**Computed mean nearest-neighbour distance and density of selected crystals that contain silicon**

Calculations with PBEsol in the unnamed code supplied the mean nearest-neighbour distance and density shown below for 13 crystals that contain silicon. Unlike the other columns, the mean atomic mass comes from the formula rather than from the calculations.

| crystal | structure | mean nearest-neighbour distance (Å) | density (g/cm³) | mean atomic mass (u) |
|---|---|---|---|---|
| SiC | zinc blende | 1.89 | 3.2 | 20.0 |
| NbSi3O8 | Cmmm | 1.84 | 4.8 | 25.4 |
| Si3GeC4 | P3m1 | 1.90 | 4.0 | 25.6 |
| GeSiC2 | Cm | 1.91 | 4.7 | 31.2 |
| TiSi2 | Fddd | 2.52 | 4.2 | 34.7 |
| Si3GeSn2N8 | Cc | 1.78 | 4.7 | 36.2 |
| NiSi2 | fluorite | 2.33 | 4.9 | 38.3 |
| SiSe2 | rutile | 2.41 | 4.9 | 62.0 |
| Si5Ge6Pb | P3m1 | 2.43 | 4.8 | 65.3 |
| Zr2Si | P-62m | 2.76 | 6.0 | 70.2 |
| TaSi2 | Fddd | 2.54 | 9.1 | 79.0 |
| PtSi | Pnma | 2.42 | 12.4 | 111.6 |
| LaPt2Si2 | I4/mmm | 2.61 | 10.8 | 117.0 |

There is a general tendency for the mean nearest-neighbour distance to be larger in crystals with a higher mean atomic mass. The tendency does not hold for Si3GeSn2N8 and Si3GeC4. With a mean atomic mass of 36.2 u, Si3GeSn2N8 exceeds Si3GeC4 (25.6 u), while its mean nearest-neighbour distance of 1.78 Å is smaller than the 1.90 Å of Si3GeC4.